This table collects calculated distance to the site's neighbours and change in volume per atom for 9 point defects in crystals that contain tantalum, obtained with r2SCAN in VASP 6.6.1.

```
crystal     crystal structure                      defect  mean distance to neighbours (Å)  change in volume (%)
TaNbVN3                  Amm2                     16.7% C                           2.1667                  0.80
Ta4NbN5                 P-6m2  Zr-doped, cell of 40 atoms                           2.2788                  0.65
TaNb2N3                 P-6m2                     16.7% O                           2.2902                  0.60
TaNbP2                     Cm                    16.7% Ti                           2.5200                 -0.14
TaNbC2                  P-3m1  Cl-doped, cell of 32 atoms                           2.5530                  3.58
Ta2Nb2AsP3                 Cm                    16.7% Hf                           2.5945                  0.97
TaW3Mo2                    Cm                      25% Zr                           2.7990                  0.65
TaW                      Cmmm  Hf-doped, cell of 32 atoms                           2.8293                  0.48
Ta                        bcc                    3.12% Hf                           2.9177                  0.63
```

Cl-doped TaNbC2 has the largest change in volume per atom in the set, 3.58 %, while TaNbP2 with 16.7% Ti has the smallest change in volume per atom, -0.14 %. No clear trend links the change in volume per atom to the distance to the site's neighbours here.